## Crystals of space group P4mm compared by volumes per atom

For 8 crystals of space group P4mm, the table gives the volumes per atom that PBE calculations in VASP 6.6.1 yield. Unlike the other columns, the mean atomic mass comes from the formula alone, not from the calculations.

```
crystal,mean atomic mass (u),volume per atom (Å³)
Li3SeF,24,20.9
Sc3BN2,29,16.7
K2Ru2B,58,20.3
Sb3S5,66,31.6
Na2Ta2AlSi,77,18.5
CaDyAs3,85,32.2
Cs2Ge3,97,39.4
YTl4,181,33.1
```

Crystals with a larger volume per atom mostly have a higher mean atomic mass as well. Compare Li3SeF with Na2Ta2AlSi: the volume per atom is 20.9 Å³ for Li3SeF and 18.5 Å³ for Na2Ta2AlSi, while the mean atomic mass is 24 u and 77 u. So the crystal with the larger volume per atom here has the lower mean atomic mass. The volume per atom ranges from 16.7 Å³ for Sc3BN2 to 39.4 Å³ for Cs2Ge3.